The minimum direct gaps given here for 12 crystals that contain lead are results of WC calculations run in Quantum ESPRESSO. The geometries used here come from an earlier relaxation with PBEsol. The mean atomic mass column is derived from the formula, not from the calculations.

```
crystal	structure	minimum direct gap (eV)	mean atomic mass (u)
Pb5Se2S3	R-3m	0.17	129
BaPbCl6	R-3m	0.36	70
HfTiSnPbO6	F-43m	2.02	65
BaTi2PbO6	Fm-3m	1.90	54
BaPbF6	R-3m	2.96	57
TaPb2BiO6	I4/m	1.80	90
BaSn2PbO6	Imm2	1.72	68
SrZr2Nb2Pb2O12	R-3m	2.23	56
TiSnPb2O6	Pmm2	2.08	68
Pb3Te2Se	I4/mmm	0.29	159
Cs2GePbBr6	Fm-3m	0.88	103
ZrTi2Pb3O9	P4/mmm	1.63	64
```

- The minimum direct gap tends to fall as the mean atomic mass rises across the table.
- TiSnPb2O6 has a higher mean atomic mass than ZrTi2Pb3O9, 68 u against 64 u. Its minimum direct gap is nevertheless larger, 2.08 eV against 1.63 eV.
- For the 7 crystals that contain oxygen, the mean minimum direct gap is 1.91 eV, against 0.93 eV for the rest.